## Mean nearest-neighbour distance and work function of films that contain niobium from calculation

The mean nearest-neighbour distance and work function shown in the table for 12 films that contain niobium are not measured but computed, using PBEsol as implemented in the unnamed plane-wave code.

```
crystal,crystal structure,film,mean nearest-neighbour distance (Å),work function (eV)
TaNbN2(11-20),P-6m2,8.9 Å,2.10,4.06
Nb4CrN5(110),I4/mmm,8.6 Å,2.10,3.24
HfTi2NbN4(010),C2/m,4.6 Å,2.08,3.50
TiNbRu2(110),–,"9 Å, Ru at the surface",2.60,4.54
ZrHfTa2NbC5(010),Imm2,6.8 Å,2.19,3.54
HfTaNbC3(11-20),P3m1,4.8 Å,2.16,3.91
Nb2Te3(100),C2/m,18.6 Å,2.76,4.58
TaNbC2(010),R-3m,4.7 Å,2.16,4.16
NbMnPt6(111),–,"9 Å, Nb at the surface",2.68,5.47
TaNbP2(100),Imm2,6.6 Å,2.45,4.71
NbP(110),I4_1md,7.0 Å,2.45,3.99
Ti2TaNbSi4(010),–,"10 Å, Nb at the surface",2.46,4.09
```

The two ends of the table in mean nearest-neighbour distance are Nb2Te3(100), with 2.76 Å, and HfTi2NbN4(010), with 2.08 Å, the former having the largest mean nearest-neighbour distance and the latter the smallest mean nearest-neighbour distance. The table suggests that the mean nearest-neighbour distance follows the work function in the same direction, so that a larger work function generally goes along with a larger mean nearest-neighbour distance. TaNbN2(11-20) and ZrHfTa2NbC5(010) run against this tendency. TaNbN2(11-20) has the larger work function (4.06 eV against 3.54 eV), while its mean nearest-neighbour distance of 2.10 Å is smaller than the 2.19 Å of ZrHfTa2NbC5(010).